### Table of effective hole mass and band gap for crystals that contain zirconium

Each row gives one of 9 crystals that contain zirconium, with the effective hole mass and band gap calculated with r2SCAN+D3(BJ)-ATM in the unnamed code.

| crystal | structure | hole mass (mₑ) | band gap (eV) |
|---|---|---|---|
| ZrHfGe2O8 | Cm | 2.85 | 4.58 |
| Zr4S5O3 | Pm | 0.67 | 1.02 |
| ZrHf2Si4SnO16 | Immm | 1.63 | 2.78 |
| NaLaZr2O6 | Amm2 | 1.47 | 3.94 |
| Zr2SO3 | Pmn2_1 | 1.25 | 1.44 |
| ZrSn3S8 | R-3m | 0.88 | 0.97 |
| BaZrAl2O6 | R32 | 1.07 | 3.54 |
| Zr2TiZn3N6 | P31m | 0.50 | 2.05 |
| ZrSi2GeO8 | Pm | 1.68 | 2.08 |

A larger effective hole mass mostly goes with a larger band gap. One exception is ZrSn3S8. It has a larger effective hole mass than Zr2TiZn3N6, 0.88 mₑ against 0.50 mₑ, but a smaller band gap, 0.97 eV against 2.05 eV.

ZrSi2GeO8 and NaLaZr2O6 form a further exception: ZrSi2GeO8 has the larger effective hole mass (1.68 mₑ against 1.47 mₑ), yet its band gap is smaller than that of NaLaZr2O6 (2.08 eV against 3.94 eV). The effective hole mass ranges from 0.50 mₑ for Zr2TiZn3N6 to 2.85 mₑ for ZrHfGe2O8. Averaged over the 3 crystals that contain sulfur, the effective hole mass is 0.93 mₑ, against 1.53 mₑ for the rest.